For each of 7 sheets that contain tin, the table shows the ionisation energy, band gap and electron affinity. These figures were computed with PBEsol+D3, using GPAW 26.7.0. The crystal structures were relaxed beforehand with PBE+D3(BJ).

| crystal | form | ionisation energy (eV) | band gap (eV) | electron affinity (eV) |
|---|---|---|---|---|
| BaSnF4 | single layer | 5.610 | 4.15 | 1.5 |
| Mg2SnBr6 | single layer | 6.338 | 2.83 | 3.5 |
| SnPbI4 | single layer | 5.970 | 2.11 | 3.9 |
| SnS2 | single layer | 6.693 | 1.53 | 5.2 |
| SnSeS | 5 layers | 5.966 | 0.71 | 5.3 |
| GeSn2Se6 | single layer | 5.707 | 0.47 | 5.2 |
| SnO | 4 layers | 4.127 | 0.19 | 3.9 |

Among these crystals, SnSeS has the largest electron affinity (5.3 eV) and BaSnF4 the smallest electron affinity (1.5 eV). Where the electron affinity is larger, the band gap is mostly smaller. SnS2 and SnO go against this. Although SnS2 has the larger electron affinity of the two (5.2 eV and 3.9 eV), its band gap of 1.53 eV is larger than the 0.19 eV of SnO.